The following table contains the calculated degree of spin polarisation near the Fermi level, density of states near the Fermi level and maximum atomic spin moment for 19 crystals of space group Pmmm. All values were obtained with LDA in FLEUR. Prior to these calculations, the structures were relaxed with PBEsol.

```
crystal      degree of spin polarisation (%)  DOS within 0.2 eV of the Fermi level (states/eV per atom)  max. spin moment of an atom (μB)
TiCoNiIr                                 3.6                                                       0.97                               0.2
TiTaCoRu                                 2.8                                                       1.04                               0.9
CoNiCu2                                 64.7                                                       1.26                               1.5
LiLaVAs2                                19.1                                                       0.68                               1.5
Co3Ni2Ru                                24.2                                                       1.39                               1.6
CoCu2Pt                                 69.6                                                       1.22                               1.6
Co4PdPt3                                59.2                                                       1.19                               1.8
CoNiPt2                                 33.9                                                       1.28                               1.8
Fe2CoPt                                 13.3                                                       1.38                               2.4
FeNi3                                   58.5                                                       1.09                               2.5
Fe2NiPt                                 22.5                                                       0.76                               2.6
Fe2Co3Ni2Pt                             34.8                                                       0.88                               2.6
MnCoNiPt                                36.2                                                       1.21                               2.6
FeNiPt2                                  9.2                                                       1.22                               2.8
Fe2CoNi3Pt2                             41.5                                                       0.79                               2.8
AlFePtRh                                66.2                                                       1.04                               2.9
FeCoPdPt                                48.4                                                       0.81                               2.9
Mn2Ni4PdPt                              19.3                                                       1.19                               3.1
MnNiPdPt                                18.8                                                       1.10                               3.3
```

In this set of crystals, the density of states near the Fermi level varied without any apparent dependence on the maximum atomic spin moment. The density of states near the Fermi level was highest for Co3Ni2Ru (1.39 states/eV per atom) and lowest for LiLaVAs2 (0.68 states/eV per atom).